Transverse speed of sound and shear modulus: crystals that contain germanium

This table holds calculated transverse speed of sound and shear modulus for 17 crystals that contain germanium. The method is PET-OMAD-S, and the program is UPET. Mean atomic mass is given for reference. It is determined by the formula, not computed.

```
crystal         structure  transverse speed of sound (km/s)  shear modulus (GPa)  mean atomic mass (u)
Ge4SnPb3            I-42m                             1.476                15.09                 128.9
Ge5Pb3                 Pm                             1.371                13.60                 123.1
YGe                  Cmcm                             2.960                53.32                  80.8
GeSn2C               P3m1                             2.255                31.42                  80.5
CaRu2Ge2           I4/mmm                             2.654                51.26                  77.5
TiPdGe       half-Heusler                             2.577                49.18                  75.6
Cd4Ge4As3P5            Cm                             1.924                18.08                  70.0
TaSi2Ge2C              Cm                             2.184                30.91                  65.7
Cd2SiGeAsP3            P1                             2.704                33.78                  61.7
ZrSi2Ge3               Cm                             2.418                29.49                  60.9
Ti3TaSi3Ge             Pm                             3.744                94.33                  60.2
HfGeO4             I4_1/a                             3.334                94.84                  52.5
Si4GeSn                Cm                             3.180                37.84                  50.6
SiGe                P-6m2                             3.426                46.26                  50.4
CdGeO3                R-3                             2.786                52.84                  46.6
Si8Ge2SnC              C2                             3.680                48.47                  41.7
MgCdGe2O6          Pmn2_1                             4.042               104.16                  37.8
```

The transverse speed of sound ranges from 1.371 km/s for Ge5Pb3 up to 4.042 km/s for MgCdGe2O6. Crystals with a higher transverse speed of sound mostly have a higher shear modulus too. Compare Si4GeSn and CaRu2Ge2. The transverse speed of sound of Si4GeSn is higher, 3.180 km/s against 2.654 km/s, but its shear modulus is lower: 37.84 GPa against 51.26 GPa. Averaged over the 3 crystals that contain oxygen, the transverse speed of sound is 3.387 km/s. Over the remaining ones it is 2.611 km/s.